**Calculated elastic constant C12 and shear modulus of crystals that contain gallium**

For this exercise, 10 crystals that contain gallium were calculated with MACE-MPA-0 in MACE, and the table gives their elastic constant C12 and shear modulus.

| crystal | structure | C12 (GPa) | shear modulus (GPa) |
|---|---|---|---|
| Al2Ga3Bi2As3 | R3m | 31.71 | 19.79 |
| SrGa3 | Cu3Au type | 22.34 | 22.92 |
| Ga3SbAs2 | P3m1 | 32.82 | 26.39 |
| TiGaNiCu | P4mm | 120.58 | 33.16 |
| Sc2Ga3In3O12 | R3 | 141.40 | 66.55 |
| GaNi3 | Cu3Au type | 140.46 | 72.85 |
| Al3GaInN5 | R3m | 106.71 | 91.22 |
| Ga3AlN4 | P3m1 | 107.82 | 102.37 |
| Al2GaCo3 | P4/mmm | 137.21 | 103.11 |
| AlGaW6 | Pm-3 | 162.61 | 137.13 |

In this set, no crystal has a shear modulus above that of AlGaW6 (137.13 GPa), and none has one below that of Al2Ga3Bi2As3 (19.79 GPa). On the whole, a higher elastic constant C12 goes with a higher shear modulus in this table.

A case that runs against it is Sc2Ga3In3O12, whose elastic constant C12 of 141.40 GPa exceeds the 107.82 GPa of Ga3AlN4, while its shear modulus of 66.55 GPa is lower than the value for Ga3AlN4, 102.37 GPa. Comparing TiGaNiCu with Al3GaInN5 gives a further exception. With an elastic constant C12 of 120.58 GPa, TiGaNiCu lies above Al3GaInN5 at 106.71 GPa, so TiGaNiCu has the higher elastic constant C12. Even so, its shear modulus of 33.16 GPa is lower than the 91.22 GPa found for Al3GaInN5. The 5 crystals that contain aluminium have a mean shear modulus of 90.72 GPa. The others have a mean of 44.37 GPa.